**Worked example: band gaps of crystals of space group I-42d**

This exercise uses 13 crystals of space group I-42d. Their band gaps come from calculations with r2SCAN in VASP 6.6.1. The structures used here come from an earlier relaxation with PBE. The mean atomic mass does not come from the calculations. It is found from the formula alone.

```
crystal  band gap (eV)  mean atomic mass (u)
CuSnP2           0.000                  61.1
Ga2BiSb          0.000                 117.5
ZnSnSb2          0.000                 106.9
Al2BiSb          0.802                  96.2
AlCuTe2          1.501                  86.4
MnCdSe2          1.779                  81.3
MnCdS2           2.098                  57.9
AlCuS2           2.123                  38.7
HgCl2            2.505                  90.5
SiS2             3.644                  30.7
CdCl2            3.887                  61.1
MgSiN2           4.021                  20.1
ZnCl2            4.712                  45.4
```

The mean atomic mass and the band gap mostly move in opposite ways. A crystal with a higher mean atomic mass usually has a smaller band gap. The trend fails for HgCl2 and CuSnP2. Their mean atomic mass values are 90.5 u and 61.1 u. Their band gap values are 2.505 eV and 0.000 eV. The band gap of HgCl2 is larger, although its mean atomic mass is higher. The tendency fails for CdCl2 and AlCuS2 too. For CdCl2, the mean atomic mass is 61.1 u. For AlCuS2, it is 38.7 u. So CdCl2 has the higher mean atomic mass. But the band gap of CdCl2 is 3.887 eV, and that of AlCuS2 is 2.123 eV. The band gap of CdCl2 is therefore larger. Split the table in two. The 3 crystals that contain antimony have a mean band gap of 0.267 eV. The rest have 2.627 eV.